**Poisson's ratio, bulk modulus and longitudinal speed of sound in crystals of space group P2/m**

Listed are 8 crystals of space group P2/m with their Poisson's ratio, bulk modulus and longitudinal speed of sound, as calculated with SevenNet-0 in SevenNet 0.13.0.

| crystal | Poisson's ratio | bulk modulus (GPa) | longitudinal speed of sound (km/s) |
|---|---|---|---|
| Mn3Al6NiCu2 | 0.3295 | 109 | 5.48 |
| Al3Cu5 | 0.3834 | 133 | 5.25 |
| Mg3CdO4 | 0.2991 | 147 | 7.03 |
| FeNi2Pt | 0.3529 | 173 | 4.49 |
| Cu5Pt3 | 0.3558 | 183 | 4.33 |
| Co3Ni4Cu | 0.3466 | 188 | 5.53 |
| Hf2SiGeO8 | 0.2845 | 227 | 7.09 |
| FeNiPtIr | 0.3964 | 252 | 4.56 |

The Poisson's ratio ranges from 0.2845 for Hf2SiGeO8 to 0.3964 for FeNiPtIr. Crystals with a higher longitudinal speed of sound generally have a lower Poisson's ratio.

Although the longitudinal speed of sound of Al3Cu5 is higher than that of FeNi2Pt (5.25 km/s against 4.49 km/s), its Poisson's ratio is higher (0.3834 against 0.3529). Crystals that contain platinum, 3 in number, average a Poisson's ratio of 0.3684, the others 0.3286.